### Band gap and volume per atom of crystals of space group R3 that contain tungsten

Here we consider 6 crystals of space group R3 that contain tungsten and report their band gap and volume per atom, which were calculated at the r2SCAN level with VASP 6.6.1. The column for mean atomic mass is derived from the chemical formula rather than from the calculations.

```
crystal     band gap (eV)  volume per atom (Å³)  mean atomic mass (u)
Sc3Al3WO12           3.85                  10.5                  31.1
Sc3Ga3WO12           3.73                  10.9                  37.9
TiW                  0.00                  16.3                 115.9
Nb2V3WC3             0.00                  12.2                  62.1
ZrHf3WMoN6           0.00                  11.3                  82.5
Sc3In3WO12           3.34                  11.9                  45.0
```

In terms of volume per atom, the table spans from Sc3Al3WO12, at 10.5 Å³, up to TiW, at 16.3 Å³. On the whole, the volume per atom is larger where the mean atomic mass is higher, although the trend is not strict. An example of an exception is provided by ZrHf3WMoN6 and Nb2V3WC3. The mean atomic mass is higher for ZrHf3WMoN6 (82.5 u) than for Nb2V3WC3 (62.1 u), but the volume per atom is smaller for ZrHf3WMoN6, at 11.3 Å³ against 12.2 Å³. The mean volume per atom is 11.1 Å³ among the 3 crystals that contain oxygen and 13.3 Å³ among the remaining ones. In the sequence Sc3Al3WO12 10.5 Å³, Sc3Ga3WO12 10.9 Å³, Sc3In3WO12 11.9 Å³, where only one element changes down a group, each step brings an increase in volume per atom.